Crystals that contain caesium: calculated band gap and volume per atom

The table below lists band gap and volume per atom for 13 crystals that contain caesium. All values were calculated with PBEsol in VASP 6.6.1.

\begin{tabular}{lrrr}
\hline
crystal & structure & band gap (eV) & volume per atom (Å³) \\
\hline
Cs2LiYCl6 & Fm-3m & 4.85 & 27.8 \\
Cs2BrCl & R-3m & 4.50 & 43.8 \\
CsLuS2 & P6\_3/mmc & 2.01 & 26.6 \\
CsLaTe2 & R-3m & 1.50 & 41.7 \\
CsNbO3 & cubic perovskite & 1.31 & 13.8 \\
Cs2NiO2 & I4/mmm & 1.03 & 25.4 \\
CsScNb2O7 & P4/mmm & 1.00 & 14.8 \\
CsKPt4Se6 & R3m & 0.96 & 27.0 \\
CsGeI2Br & Pmm2 & 0.54 & 38.5 \\
Cs2Sn2Br3Cl3 & P-4m2 & 0.35 & 35.9 \\
CsGa7 & R-3m & 0.00 & 22.6 \\
CsKCa2Sb2 & Pmmm & 0.00 & 44.2 \\
Cs2Cd2I3Br3 & R-3m & 0.00 & 37.0 \\
\hline
\end{tabular}

The volume per atom ranges from 13.8 Å³ for CsNbO3 to 44.2 Å³ for CsKCa2Sb2. In this table, the band gap and the volume per atom show no clear relation. For the 3 crystals that contain oxygen, the volume per atom averages 18.0 Å³. The other crystals average 34.5 Å³.